Nitrogen-doped crystals: change in volume per atom and distance to the site's neighbours

This table contains calculated values of change in volume per atom and distance to the site's neighbours for 18 nitrogen-doped crystals. The calculations used SevenNet-0 and were carried out in SevenNet.

```
crystal    crystal structure                                                              defect  change in volume (%)  mean distance to neighbours (Å)
BaSrTi2O6               P4mm                                           N-doped, cell of 40 atoms                   0.3                           1.8014
La2O3                  P-3m1   N-doped, −1% biaxial strain in the (0001) plane, cell of 30 atoms                   0.5                           2.7272
Ba2ScTaO6               Amm2                                           N-doped, cell of 30 atoms                   0.0                           2.0061
ZrO2                P4_2/nmc                                           N-doped, cell of 24 atoms                   0.4                           2.1381
TiO2                P4_2/mnm                                           N-doped, cell of 24 atoms                   1.2                           1.9324
ZnO                rock salt                                           N-doped, cell of 32 atoms                  -0.3                           2.1169
SiO2                P4_2/mnm  N-doped, −3.6% biaxial strain in the (001) plane, cell of 24 atoms                   0.0                           1.8014
KNbO3                   P4mm                                           N-doped, cell of 40 atoms                   0.9                           1.8214
ReO3               ReO3 type                                           N-doped, cell of 32 atoms                   0.0                           1.8610
GeO2                P4_12_12                                           N-doped, cell of 24 atoms                   0.9                           1.8330
LiO                 P6_3/mmc                                           N-doped, cell of 32 atoms                   0.3                           1.3814
Si3SnO8                 Cmmm                                           N-doped, cell of 48 atoms                   0.8                           1.8686
Si4SnC5                 P3m1                                           N-doped, cell of 30 atoms                  -0.2                           1.9194
SiC                   P6_3mc                                           N-doped, cell of 32 atoms                  -0.6                           1.9075
Ta2O5                   Cmmm  N-doped, +1.5% biaxial strain in the (001) plane, cell of 28 atoms                   0.1                           1.9098
MgZnO2                P4/mmm                                           N-doped, cell of 32 atoms                   0.1                           2.1221
RbLaO2                  R-3m                                           N-doped, cell of 28 atoms                   0.5                           2.4866
RuWO4                   Cmmm    N-doped, −2% biaxial strain in the (010) plane, cell of 24 atoms                   0.2                           1.8659
```

In this set of crystals, change in volume per atom shows no clear dependence on distance to the site's neighbours. The largest value of distance to the site's neighbours is found for N-doped La2O3, the smallest for N-doped LiO. The two values are 2.7272 Å and 1.3814 Å.